### Calculated net spin moments per atom of crystals that contain sodium

The table lists the calculated net spin moments per atom of 11 crystals that contain sodium, obtained with LDA in CP2K. All structures are those obtained by prior relaxation with PBEsol. Mean atomic mass is fixed by the formula and needs no calculation.

| crystal | structure | net moment per atom (μB) | mean atomic mass (u) |
|---|---|---|---|
| Na3MnPCO7 | P2_1/m | 0.38 | 21.45 |
| Na4MnSiF12 | R-3m | 0.17 | 22.39 |
| Na2AlNiF7 | Imma | 0.18 | 24.06 |
| Na2MnF4 | I4/mmm | 0.00 | 25.27 |
| NaVO2 | C2/m | 0.00 | 26.48 |
| KNaFeF4 | I4mm | 0.00 | 27.70 |
| Na2MnAgF6 | Fm-3m | 0.40 | 32.28 |
| NaVS2 | R3m | 0.50 | 34.51 |
| Na2MnGeS4 | I-42m | 0.00 | 37.72 |
| NaCr3N | P-4m2 | 0.00 | 38.60 |
| NaCrSe2 | R-3m | 0.75 | 58.23 |

No consistent connection between mean atomic mass and net spin moment per atom appears in the table.